**Data on crystals of space group Pmm2: maximum atomic spin moment, degree of spin polarisation near the Fermi level and density of states near the Fermi level**

The table below lists the maximum atomic spin moment, degree of spin polarisation near the Fermi level and density of states near the Fermi level of 7 crystals of space group Pmm2, calculated with PBEsol in Quantum ESPRESSO. Before these calculations, all structures had been relaxed with PBE.

\begin{tabular}{lrrr}
\hline
crystal & max. spin moment of an atom (μB) & degree of spin polarisation (\%) & DOS within 0.2 eV of the Fermi level (states/eV per atom) \\
\hline
Ba2NbFeO6 & 3.4 & 57.6 & 0.22 \\
ZrHf2CrN4 & 2.3 & 15.5 & 0.41 \\
Fe3Ni5 & 2.7 & 65.9 & 1.00 \\
Fe2Ni3Pd2Ru & 3.1 & 8.2 & 1.06 \\
MnCoCu3Pd3 & 3.9 & 69.9 & 1.10 \\
MnCoNi3Pd3 & 3.7 & 70.3 & 1.13 \\
Co2NiAg & 1.9 & 71.7 & 1.20 \\
\hline
\end{tabular}

Where the density of states near the Fermi level is higher, the degree of spin polarisation near the Fermi level is in most cases higher too. One case against the tendency: Fe2Ni3Pd2Ru, with a higher density of states near the Fermi level than Ba2NbFeO6 (1.06 states/eV per atom against 0.22 states/eV per atom), has a degree of spin polarisation near the Fermi level of 8.2 %, which is lower than the 57.6 % of Ba2NbFeO6. A mean degree of spin polarisation near the Fermi level of 70.6 % holds for the 3 crystals that contain cobalt, against 36.8 % for all others.